Below are calculated band gap and density for 9 crystals of space group P-4m2. The calculations used rev-vdW-DF2 and ran in CP2K 2026.2.

| crystal | band gap (eV) | density (g/cm³) |
|---|---|---|
| ZrTi3O8 | 1.98 | 4.103 |
| Li2Mg2AsP | 1.30 | 2.470 |
| Li2AlGaC2 | 1.21 | 3.690 |
| Nb3SnS8 | 0.00 | 4.526 |
| GaInSb2 | 0.00 | 5.334 |
| Li2NbSe2 | 0.00 | 4.160 |
| InAlSb2 | 0.25 | 4.837 |
| Hf3SnS8 | 0.00 | 5.981 |
| Ga2SbAs | 0.00 | 5.174 |

The density ranges from 2.470 g/cm³ for Li2Mg2AsP up to 5.981 g/cm³ for Hf3SnS8. In most cases, the crystal with the larger band gap has the lower density. InAlSb2 and Li2NbSe2 go against the trend. The band gap is 0.25 eV for InAlSb2 and 0.00 eV for Li2NbSe2. But the density is 4.837 g/cm³ for InAlSb2 and 4.160 g/cm³ for Li2NbSe2, so it is higher for InAlSb2. 3 crystals in the table contain lithium. Their mean density is 3.440 g/cm³. For the rest, it is 4.992 g/cm³.